## Lattice parameter c, maximum zone-centre phonon frequency without LO shift and elastic constant C12 for a set of crystals of space group R-3

We start with a table of 11 crystals of space group R-3. Its columns show the lattice parameter c, maximum zone-centre phonon frequency without LO shift and elastic constant C12, each calculated with the unnamed plane-wave code at the rVV10 level.

| crystal | c (Å) | max. phonon at Γ, no LO shift (cm⁻¹) | C12 (GPa) |
|---|---|---|---|
| SiSbTe3 | 21.3743 | 467 | 20 |
| SiBiTe3 | 21.5025 | 463 | 20 |
| Li2ReCl6 | 17.1126 | 335 | 16 |
| La2MnCdO6 | 13.5067 | 635 | 118 |
| Cu2GeCl6 | 17.4541 | 276 | 20 |
| Au2ReCl6 | 17.3127 | 319 | 31 |
| Na2ReCl6 | 16.8498 | 332 | 16 |
| Cu2SnCl6 | 17.8162 | 268 | 18 |
| ZrCu2Cl6 | 17.8796 | 308 | 21 |
| ScSiSe3 | 19.9394 | 538 | 25 |
| InGeTe3 | 21.4167 | 256 | 24 |

For these crystals, the elastic constant C12 and the maximum zone-centre phonon frequency without LO shift do not appear to be related in any clear way.